For 9 crystals of the Cu3Au type that contain tin, the Poisson's ratio, mean nearest-neighbour distance and shear modulus were calculated with PBEsol in GPAW 26.7.0, and the results are collected below.

```
crystal  Poisson's ratio  mean nearest-neighbour distance (Å)  shear modulus (GPa)
Pt3Sn             0.3624                                2.833                 69.2
CeSn3             0.2687                                3.277                 39.4
Fe3Sn             0.3169                                2.651                 71.3
YSn3              0.3523                                3.279                 21.6
CaSn3             0.2973                                3.313                 24.0
Ni3Sn             0.2978                                2.599                 89.7
NaSn3             0.3676                                3.302                 12.7
LaSn3             0.2799                                3.347                 33.2
Pd3Sn             0.3359                                2.811                 65.8
```

The shear modulus ranges from 12.7 GPa for NaSn3 up to 89.7 GPa for Ni3Sn. The mean nearest-neighbour distance and the shear modulus largely run against each other: a larger mean nearest-neighbour distance usually comes with a lower shear modulus. LaSn3 and YSn3 provide a counterexample. The mean nearest-neighbour distance of LaSn3 is larger (3.347 Å against 3.279 Å), but the shear modulus of LaSn3 is higher (33.2 GPa against 21.6 GPa).